# Calculated formation energy and band gap for crystals of space group Cm

For 8 crystals of space group Cm, the formation energy and band gap given here were computed with PBEsol, using VASP. No calculation lies behind the mean atomic mass, which is determined by the composition given in the formula.

| crystal | mean atomic mass (u) | formation energy (eV/atom) | band gap (eV) |
|---|---|---|---|
| ZrW3Si8 | 72.29 | -0.2048 | 0.000 |
| W2MoSi3Ge3 | 85.09 | -0.2791 | 0.000 |
| Ge2Pb3C | 129.81 | 0.7787 | 0.000 |
| Sn4Te3S5 | 84.83 | -0.2804 | 0.000 |
| Al12BiSb4AsP6 | 53.36 | -0.2718 | 0.455 |
| Al6GaAs6N | 49.65 | -0.4511 | 0.611 |
| Al2Ga3BN6 | 29.83 | -0.8763 | 2.966 |
| La3ScO6 | 55.77 | -3.4843 | 3.532 |

As a rule, though with exceptions, a crystal whose band gap is larger has a lower formation energy. Not every pair follows it, however. For Al12BiSb4AsP6 the band gap is 0.455 eV and for Sn4Te3S5 it is 0.000 eV, so Al12BiSb4AsP6 has the larger band gap, but its formation energy of -0.2718 eV/atom is higher than the -0.2804 eV/atom found for Sn4Te3S5.